Crystals that contain nickel: transverse speed of sound, density and Young's modulus

The transverse speed of sound, density and Young's modulus shown here for 10 crystals that contain nickel were not measured but calculated, with PBEsol as implemented in VASP.

| crystal | structure | transverse speed of sound (km/s) | density (g/cm³) | Young's modulus (GPa) |
|---|---|---|---|---|
| K4NiPdAs4 | C2/m | 1.84 | 3.9 | 33.0 |
| Al2Ni | antifluorite | 3.63 | 4.2 | 143.9 |
| Al2CoNi | P4/mmm | 3.37 | 6.2 | 186.3 |
| BaSrNiMoO6 | F-43m | 3.45 | 6.4 | 196.4 |
| Al3InNi4 | Im-3m | 3.06 | 7.1 | 175.7 |
| ZrNiRuSi2 | I-4m2 | 3.72 | 7.1 | 254.0 |
| NiCuSb2 | P-3m1 | 2.28 | 8.5 | 116.7 |
| Ti2NiPtGe2 | P-4m2 | 2.96 | 8.6 | 196.0 |
| InNi2Au | P4/mmm | 2.30 | 12.6 | 177.3 |
| NiPt5Si3 | Amm2 | 1.78 | 14.8 | 131.9 |

The transverse speed of sound and the Young's modulus tended to rise together: where the transverse speed of sound was higher, the Young's modulus was usually higher as well. A comparison of Al2Ni and Ti2NiPtGe2 gave a contrary result: Al2Ni had a higher transverse speed of sound (3.63 km/s, against 2.96 km/s for Ti2NiPtGe2), but its Young's modulus was lower (143.9 GPa, against 196.0 GPa).